A table of crystals of space group Imm2 and their Debye temperature, minimum optical phonon frequency and Young's modulus

We calculated the Debye temperature, minimum optical phonon frequency and Young's modulus of 18 crystals of space group Imm2. The method was MACE-MPA-0, and the program was MACE 0.3.16. The results fill the table below. The mean atomic mass is bookkeeping. It follows from the formula of each crystal.

| crystal | elastic Debye temperature (K) | mean atomic mass (u) | min. optical phonon at Γ (cm⁻¹) | Young's modulus (GPa) |
|---|---|---|---|---|
| Mg2Hg3Te5 | 153.83 | 128.84 | 24 | 37 |
| Mg2Zn2CdTe5 | 185.12 | 92.98 | 31 | 39 |
| Mg3TeSeS | 260.16 | 51.92 | 58 | 46 |
| GaIn4Sb5 | 190.13 | 113.78 | 36 | 49 |
| MgZn2TeS2 | 253.08 | 57.80 | 46 | 51 |
| NbVO4 | 323.98 | 34.64 | 48 | 56 |
| Zn3Te2Se | 224.73 | 88.39 | 55 | 58 |
| Mg2Zn2CdO5 | 394.55 | 37.18 | 62 | 98 |
| NbIrRu2O8 | 429.06 | 51.27 | 83 | 170 |
| Co2NiCu | 439.82 | 60.03 | 131 | 204 |
| FeCoPt | 349.77 | 103.29 | 130 | 212 |
| LuYAl2O6 | 538.28 | 41.38 | 64 | 215 |
| ZrHfMoN3 | 440.07 | 67.95 | 71 | 229 |
| ZrTiVN3 | 600.35 | 38.68 | 70 | 253 |
| ZrHfNbN3 | 472.50 | 67.44 | 73 | 264 |
| Ta3WN4 | 436.58 | 97.84 | 107 | 338 |
| CoIrRu | 482.32 | 117.41 | 134 | 439 |
| HfTa2V2C5 | 626.61 | 70.23 | 102 | 475 |

In most cases, the crystal with the higher Young's modulus also has the higher minimum optical phonon frequency. Not every crystal fits. ZrHfNbN3 has a higher Young's modulus than Co2NiCu, 264 GPa against 204 GPa. Yet its minimum optical phonon frequency is lower, 73 cm⁻¹ against 131 cm⁻¹. On average, the minimum optical phonon frequency is 132 cm⁻¹ for the 3 crystals that contain cobalt, and 62 cm⁻¹ for the others.

Keep in mind that a calculated crystal is not always a real one. These results do not show whether each can be made, and some exist only on paper.